This section reports calculated electron affinity and minimum direct gap for 12 films with (11-20) faces. All values were obtained with PBEsol as implemented in GPAW.

| crystal | crystal structure | film | electron affinity (eV) | minimum direct gap (eV) |
|---|---|---|---|---|
| KTlBr2(11-20) | P-3m1 | 4.5 Å | 2.15 | 3.435 |
| AlGaSbAs(11-20) | R3m | 8.3 Å | 4.17 | 1.070 |
| Mg3Te2S(11-20) | P-3m1 | 8.0 Å | 3.76 | 1.177 |
| K3Ag2Bi5S10(11-20) | – | 10 Å, Ag at the surface | 4.60 | 0.813 |
| Al2TeC(11-20) | R3m | 7.3 Å | 3.94 | 0.878 |
| MgCdSe2(11-20) | P3m1 | 6.4 Å | 3.78 | 2.175 |
| CsRbSnF6(11-20) | P3m1 | 6.2 Å | 2.37 | 5.450 |
| Y2AlInN4(11-20) | P3m1 | 3.6 Å | 2.30 | 1.477 |
| AlInSbP(11-20) | R3m | 4.2 Å | 3.74 | 1.647 |
| SiC(11-20) | wurtzite | 10.8 Å, H-capped | 2.40 | 2.626 |
| Ga5Sb3As2(11-20) | R3m | 4.2 Å | 3.87 | 1.390 |
| MgCdTe2(11-20) | P3m1 | 11.4 Å | 3.68 | 1.920 |

The minimum direct gap ranges from 0.813 eV for K3Ag2Bi5S10(11-20) to 5.450 eV for CsRbSnF6(11-20). There is a general tendency for the electron affinity to be smaller in crystals with a larger minimum direct gap. One departure from the trend concerns MgCdSe2(11-20) and Y2AlInN4(11-20). With a minimum direct gap of 2.175 eV, MgCdSe2(11-20) lies above Y2AlInN4(11-20) at 1.477 eV, but its electron affinity, 3.78 eV, is larger than that of Y2AlInN4(11-20), 2.30 eV.